Computed defect formation energy and density of states near the Fermi level for copper vacancies in crystals that contain copper

Listed below are 10 copper vacancies in crystals that contain copper together with their defect formation energy and density of states near the Fermi level, as calculated with r2SCAN using GPAW.

| crystal | crystal structure | defect | defect formation energy (eV) | DOS within 0.4 eV of the Fermi level (states/eV per atom) |
|---|---|---|---|---|
| CuAu3 | Cu3Au type | Cu vacancy, cell of 31 atoms | 0.24 | 0.3 |
| Al6Cu3Pt | P3m1 | Cu vacancy (site 2 of 3), cell of 29 atoms | 0.50 | 0.2 |
| AlCu | C2/m | Cu vacancy (site 2 of 3), cell of 29 atoms | 0.51 | 0.2 |
| Al2Cu | I4/mcm | Cu vacancy, cell of 23 atoms | 0.64 | 0.3 |
| Al7Cu | C2/m | Cu vacancy, cell of 31 atoms | 0.76 | 0.4 |
| MgCu2 | cubic Laves | Cu vacancy, cell of 23 atoms | 0.98 | 0.3 |
| Al4CuIr | I422 | Cu vacancy, cell of 23 atoms | 1.04 | 0.4 |
| Al4CuRu | I422 | Cu vacancy, cell of 23 atoms | 1.06 | 0.5 |
| Al8Cu3Ru | C222 | Cu vacancy (site 3 of 3), cell of 35 atoms | 1.29 | 0.4 |
| NiCu2 | Immm | Cu vacancy, cell of 26 atoms | 1.48 | 0.9 |

Among these crystals, the Cu vacancy in NiCu2 has the highest defect formation energy, at 1.48 eV, and the Cu vacancy in CuAu3 the lowest, at 0.24 eV. The table shows a tendency for the density of states near the Fermi level to be higher in crystals whose defect formation energy is higher. The comparison of the Cu vacancy in AlCu with the Cu vacancy in CuAu3 departs from the trend: the defect formation energy is 0.51 eV for the Cu vacancy in AlCu and 0.24 eV for the Cu vacancy in CuAu3, but the density of states near the Fermi level is 0.2 states/eV per atom and 0.3 states/eV per atom, so the Cu vacancy in AlCu has the lower value.